Table of minimum direct gaps for crystals that contain oxygen

The minimum direct gaps shown here for 16 crystals that contain oxygen come from r2SCAN calculations run in the unnamed plane-wave code. These calculations start from structures that were relaxed with LDA beforehand. Unlike the other columns, the mean atomic mass is simply worked out from each formula.

| crystal | structure | mean atomic mass (u) | minimum direct gap (eV) |
|---|---|---|---|
| ZnBe5O6 | Cm | 17.20 | 5.3 |
| LaLuNb2O8 | C2 | 52.31 | 4.2 |
| SrCaZr4Sn2O12 | I4/mmm | 46.10 | 3.8 |
| SrCaHf4Sn2O12 | I4/mmm | 63.55 | 3.7 |
| SrCaZrTiO6 | I-4 | 36.28 | 3.4 |
| SrTiSnPbO6 | Pmm2 | 55.74 | 3.4 |
| AlInO3 | R3c | 37.96 | 3.3 |
| Ga2O3 | C2/m | 37.49 | 3.3 |
| ZrSiGe2O8 | C2/m | 32.71 | 3.2 |
| Be5CdO6 | Cm | 21.12 | 3.2 |
| HfTiO4 | P-4m2 | 48.39 | 2.9 |
| CaZnO2 | P3m1 | 34.36 | 2.2 |
| SrCaTi4Sn2O12 | I4/mmm | 37.43 | 1.7 |
| RbVCrO6 | Imma | 31.60 | 1.1 |
| NbAsO4 | Cmmm | 38.64 | 0.6 |
| CdO | wurtzite | 64.20 | 0.2 |

The minimum direct gap doesn't follow the mean atomic mass in any obvious pattern across this table. The series SrCaTi4Sn2O12 1.7 eV, SrCaZr4Sn2O12 3.8 eV, SrCaHf4Sn2O12 3.7 eV swaps one element for the next one down its group, and the minimum direct gap goes up at some steps and down at others. With a mean atomic mass of 37.96 u for AlInO3 and 38.64 u for NbAsO4, the two are almost level, yet their values of minimum direct gap differ clearly, at 3.3 eV and 0.6 eV.